## Density, Debye temperature and longitudinal speed of sound calculated for crystals that contain titanium

PET-MAD-S 1.6 calculations with UPET 0.3.1 were performed for 8 crystals that contain titanium, and the resulting density, Debye temperature and longitudinal speed of sound are given in the table. The values of the mean atomic mass are derived from the composition alone and are not results of the calculations.

| crystal | density (g/cm³) | mean atomic mass (u) | elastic Debye temperature (K) | longitudinal speed of sound (km/s) |
|---|---|---|---|---|
| Hf2TiSi3 (P-3m1) | 7.57 | 82 | 318.75 | 4.991 |
| Ti2SiGe (C2/m) | 5.36 | 49 | 368.89 | 5.753 |
| HfTiSiC (Pmc2_1) | 8.46 | 67 | 519.43 | 6.307 |
| Ti3TaSi4 (Pm) | 6.13 | 55 | 546.71 | 6.824 |
| HfTiNbN3 (P3m1) | 9.35 | 60 | 553.24 | 6.522 |
| HfTiC2 (Pmmn) | 9.12 | 63 | 641.17 | 7.089 |
| TiNbB2 (P4/mmm) | 5.61 | 41 | 687.51 | 8.031 |
| MgTiB4 (Immm) | 3.57 | 19 | 1024.35 | 9.958 |

Crystals with a higher longitudinal speed of sound tend to show a higher Debye temperature as well. One counterexample is found in Ti3TaSi4, whose longitudinal speed of sound is higher than that of HfTiNbN3 (6.824 km/s against 6.522 km/s) while its Debye temperature is lower (546.71 K against 553.24 K). Among the crystals listed, MgTiB4 exhibits the highest Debye temperature, at 1024.35 K, while Hf2TiSi3 exhibits the lowest, at 318.75 K.